The following table holds the elastic constant C11, elastic constant C12, Poisson's ratio and transverse speed of sound of 10 elemental crystals. Each value was obtained from a SevenNet-0 calculation in SevenNet.

```json
[
  {"crystal": "Fe", "structure": "fcc", "C11 (GPa)": 48.5, "C12 (GPa)": 29.98, "Poisson's ratio": 0.00, "transverse speed of sound (km/s)": 2.491},
  {"crystal": "Ge", "structure": "diamond", "C11 (GPa)": 61.1, "C12 (GPa)": 34.16, "Poisson's ratio": 0.38, "transverse speed of sound (km/s)": 1.506},
  {"crystal": "Co", "structure": "hcp", "C11 (GPa)": 162.0, "C12 (GPa)": 62.40, "Poisson's ratio": 0.17, "transverse speed of sound (km/s)": 2.682},
  {"crystal": "Cu", "structure": "fcc", "C11 (GPa)": 175.8, "C12 (GPa)": 126.59, "Poisson's ratio": 0.38, "transverse speed of sound (km/s)": 2.056},
  {"crystal": "Au", "structure": "fcc", "C11 (GPa)": 143.6, "C12 (GPa)": 130.34, "Poisson's ratio": 0.47, "transverse speed of sound (km/s)": 0.665},
  {"crystal": "Fe", "structure": "hcp", "C11 (GPa)": 251.0, "C12 (GPa)": 163.56, "Poisson's ratio": 0.32, "transverse speed of sound (km/s)": 2.774},
  {"crystal": "Ni", "structure": "hcp", "C11 (GPa)": 344.2, "C12 (GPa)": 174.17, "Poisson's ratio": 0.33, "transverse speed of sound (km/s)": 3.078},
  {"crystal": "Rh", "structure": "fcc", "C11 (GPa)": 300.7, "C12 (GPa)": 228.88, "Poisson's ratio": 0.39, "transverse speed of sound (km/s)": 2.287},
  {"crystal": "Pt", "structure": "fcc", "C11 (GPa)": 279.9, "C12 (GPa)": 236.84, "Poisson's ratio": 0.41, "transverse speed of sound (km/s)": 1.512},
  {"crystal": "Ir", "structure": "fcc", "C11 (GPa)": 372.4, "C12 (GPa)": 289.00, "Poisson's ratio": 0.40, "transverse speed of sound (km/s)": 1.719}
]
```

The Poisson's ratio and the transverse speed of sound broadly run in opposite directions. Ni and Fe (fcc) form an exception. The Poisson's ratio of Ni (0.33) is higher than that of Fe (fcc) (0.00). Even so, the transverse speed of sound of Ni (3.078 km/s) is higher than that of Fe (fcc) (2.491 km/s). Among these crystals, Au reaches the highest Poisson's ratio. The crystal with the lowest Poisson's ratio is Fe (fcc).